This table holds calculated values, not measured ones: the band gaps of 14 crystals that contain selenium, obtained with rev-vdW-DF2 in Quantum ESPRESSO 7.5. The mean atomic mass is given by the formula and does not depend on the calculations.

```
crystal,mean atomic mass (u),band gap (eV)
MgPb5Se2S4 (Amm2),112,0.705
GaInSe2 (P-6m2),86,0.332
As2Se3 (Pnma),77,0.483
W2TeSe3 (P-3m1),122,0.653
Zn2SeS (P3m1),60,0.000
Ti2TeSe2S (P3m1),69,0.000
Pb2TeSe (C2/m),155,0.698
TiMoTe2Se2 (P3m1),93,0.000
WMo3Se8 (P-6m2),92,0.846
PtSnSe2S2 (P3m1),89,0.190
WSeO (P-6m2),93,0.000
Mo2Se3S (Imm2),77,0.777
Al3InSe4 (Cm),64,1.158
BSe (P-3m1),45,1.789
```

In this table I see no clear relation between the band gap and the mean atomic mass.